Overview of volume per atom, transverse speed of sound and minimum optical phonon frequency in crystals of space group P-42_1m

VASP 6.6.1 calculations at the PBEsol level provide the volume per atom, transverse speed of sound and minimum optical phonon frequency listed here for 7 crystals of space group P-42_1m. No calculation is involved in the mean atomic mass, which is taken from the formula.

```
crystal	volume per atom (Å³)	mean atomic mass (u)	transverse speed of sound (km/s)	min. optical phonon at Γ (cm⁻¹)
HfSnO4	12.31	60	3.4	97
ZrGeO4	11.06	38	4.3	75
BaTe3	33.37	130	1.8	11
HfGeO4	10.88	53	3.8	91
BaSe3	26.94	94	2.0	59
MgSb2O6	11.66	40	3.7	99
GeSnO4	10.78	43	4.0	119
```

In most cases, the crystals whose minimum optical phonon frequency is higher have a smaller volume per atom. Against the tendency, HfSnO4 has a higher minimum optical phonon frequency than ZrGeO4 (97 cm⁻¹ against 75 cm⁻¹) and still a volume per atom that is larger, 12.31 Å³ against 11.06 Å³. The highest minimum optical phonon frequency in the table belongs to GeSnO4 (119 cm⁻¹), the lowest to BaTe3 (11 cm⁻¹).